# Point defects in crystals that contain silver: density of states near the Fermi level and substitution energy

For 7 point defects in crystals that contain silver, the density of states near the Fermi level and substitution energy were calculated with r2SCAN, using GPAW 26.7.0. The results are collected in the table that follows.

| crystal | crystal structure | defect | DOS within 0.4 eV of the Fermi level (states/eV per atom) | substitution energy (eV) |
|---|---|---|---|---|
| Ag5Pb2O6 | P-31m | Sn-doped, cell of 26 atoms | 0.113 | -2.1 |
| GaAg2 | P-62m | Cd-doped, cell of 27 atoms | 0.247 | -0.2 |
| Cu2AgSn | P-6m2 | In-doped, cell of 32 atoms | 0.389 | -0.1 |
| Ag3Au | Cu3Au type | Pt-doped, cell of 32 atoms | 0.245 | 0.1 |
| SrAg2Ge2 | I4/mmm | Ba-doped, cell of 25 atoms | 0.317 | 0.1 |
| Al5Ag | C2/m | Cd-doped, cell of 36 atoms | 0.347 | 0.6 |
| AgInTe2 | R-3m | Hg-doped, cell of 28 atoms | 0.447 | 0.9 |

There is a general tendency for the substitution energy to be higher where the density of states near the Fermi level is higher. One departure from the rule concerns In-doped Cu2AgSn and Pt-doped Ag3Au. Although In-doped Cu2AgSn has the higher density of states near the Fermi level (0.389 states/eV per atom, compared with 0.245 states/eV per atom), its substitution energy of -0.1 eV is lower than the 0.1 eV of Pt-doped Ag3Au. The highest density of states near the Fermi level in the table belongs to Hg-doped AgInTe2 (0.447 states/eV per atom), the lowest to Sn-doped Ag5Pb2O6 (0.113 states/eV per atom).